I used PySCF with PBEsol to calculate the band gaps for 12 crystals of three elements. The table gives the values I obtained. The crystal structures used here had already been relaxed with PBE+D3(BJ). I added the mean atomic mass for comparison. It is taken from the formula and is not an output of the calculations.

```
crystal   structure  mean atomic mass (u)  band gap (eV)
Sb2Br5Cl       Amm2                    85          2.789
LaAlO3         P3m1                    43          2.205
WMoSe4        P-6m2                    99          0.742
WMoSe4        P-3m1                    99          0.721
WTeSe        P6_3mc                   130          0.632
B4PN3         P-6m2                    15          0.316
Al4PN3        P-6m2                    23          0.247
NbSnS4         P2/m                    57          0.000
HfNbSe4        P2/m                    98          0.000
Ga4PN3        P-6m2                    44          0.000
HfTeSe         P3m1                   128          0.000
NbW3S8        P-6m2                    75          0.000
```

I also looked at the series B4PN3 0.316 eV, Al4PN3 0.247 eV, Ga4PN3 0.000 eV. Here a single element is replaced by the next one down its group, and each replacement lowers the band gap. Comparing the band gap with the mean atomic mass, I did not see a consistent pattern in these crystals. The mean band gap is 0.000 eV among the 3 crystals that contain niobium and 0.850 eV among those that do not.

As is usual for PBEsol, the calculated band gaps are expected to be smaller than measured ones.